Below are 6 crystals of space group Fm-3m that contain oxygen. For each one the lattice parameter a and transverse speed of sound were calculated with PBEsol, using the unnamed code.

| crystal | a (Å) | transverse speed of sound (km/s) |
|---|---|---|
| SrMgTi2O6 | 7.6961 | 4.91 |
| RbKW2O6 | 7.8719 | 4.10 |
| Ba2TiMoO6 | 7.9795 | 4.01 |
| Sc6Ga2O | 8.6570 | 3.34 |
| Sc6Al2O | 8.7471 | 3.97 |
| Sc6In2O | 8.8789 | 3.09 |

SrMgTi2O6 has the highest transverse speed of sound in the table, 4.91 km/s. The lowest transverse speed of sound belongs to Sc6In2O, with 3.09 km/s. Crystals with a higher transverse speed of sound mostly have a smaller lattice parameter a. Compare Sc6Al2O and Sc6Ga2O. The transverse speed of sound is higher for Sc6Al2O, 3.97 km/s against 3.34 km/s. Still, the lattice parameter a of Sc6Al2O is larger, 8.7471 Å against 8.6570 Å. On average, the transverse speed of sound is 3.47 km/s for the crystals that contain scandium, of which there are 3. It is 4.34 km/s for the rest.